For 12 crystals of three elements, density and volume per atom were computed. The method was r2SCAN, and the program was VASP. The table shows the results. The mean atomic mass follows directly from the formula. It was not calculated.

```
crystal   structure  mean atomic mass (u)  density (g/cm³)  volume per atom (Å³)
GaAlAs2         R3m                    62            4.483                 22.83
Y2CoS4       spinel                    52            3.682                 23.51
In4Sb3As      P-43m                   112            5.567                 33.54
NaTlTe2       P-4m2                   121            5.026                 39.86
GeSnTe2        R-3m                   112            6.295                 29.45
TaAgO3         R-3c                    67            9.214                 12.14
In4Bi3P       I-42m                   140            6.653                 34.85
CuSn2Sb3      P-4m2                   111            7.078                 26.05
Na2GaCd    P6_3/mmc                    57            3.815                 24.82
Mg2SO        P4/mmm                    24            2.919                 13.75
MgHgSe2       P-4m2                    96            5.707                 27.85
Ga2AsP           P1                    61            4.747                 21.46
```

A higher density mostly goes with a higher mean atomic mass. TaAgO3 does not follow this. Its density is higher than that of NaTlTe2, 9.214 g/cm³ against 5.026 g/cm³. Yet its mean atomic mass is lower: 67 u against 121 u. The atoms of NaTlTe2 are heavier than those of TaAgO3. Yet NaTlTe2 is less dense. The reason is volume. The volume per atom is 39.86 Å³ for NaTlTe2 and 12.14 Å³ for TaAgO3. Density equals mean atomic mass divided by volume per atom. TaAgO3 has the highest density in the table, 9.214 g/cm³. The lowest density belongs to Mg2SO, with 2.919 g/cm³.